Here are calculated effective hole mass and band gap for 12 crystals of space group Imm2. The calculations were done with PBEsol in VASP. I took the mean atomic mass straight from the formula, not from the calculations. PBEsol usually underestimates band gaps relative to measurement.

| crystal | hole mass (mₑ) | band gap (eV) | mean atomic mass (u) |
|---|---|---|---|
| SiSnC2O8 | 2.536 | 2.23 | 24.90 |
| SrSc2TiO6 | 1.615 | 2.76 | 32.14 |
| YAl3InN5 | 0.467 | 1.40 | 35.47 |
| BaSc2TiO6 | 1.612 | 2.74 | 37.11 |
| Al3B2As3P2 | 0.269 | 0.31 | 38.93 |
| Al3GaInP5 | 0.303 | 1.28 | 42.04 |
| Al3Ga2As4P | 0.204 | 1.20 | 55.11 |
| AlGa2SbP2 | 0.185 | 0.69 | 58.36 |
| Al2Ga3As5 | 0.139 | 0.95 | 63.77 |
| Ga3SbP2 | 0.129 | 0.64 | 65.48 |
| Mg2HgTe2Se | 0.262 | 0.94 | 97.23 |
| MgCdHgTe3 | 0.164 | 0.59 | 120.02 |

Band gap ranges from 0.31 eV for Al3B2As3P2 up to 2.76 eV for SrSc2TiO6. As a rule, the larger the effective hole mass, the larger the band gap, although the trend is not strict. One case against the trend: for Al3B2As3P2 the effective hole mass is 0.269 mₑ and the band gap is 0.31 eV, for Al2Ga3As5 the effective hole mass is 0.139 mₑ and the band gap is 0.95 eV. The larger effective hole mass here comes with the smaller band gap. The 3 crystals that contain oxygen have a mean band gap of 2.58 eV. The others average 0.89 eV.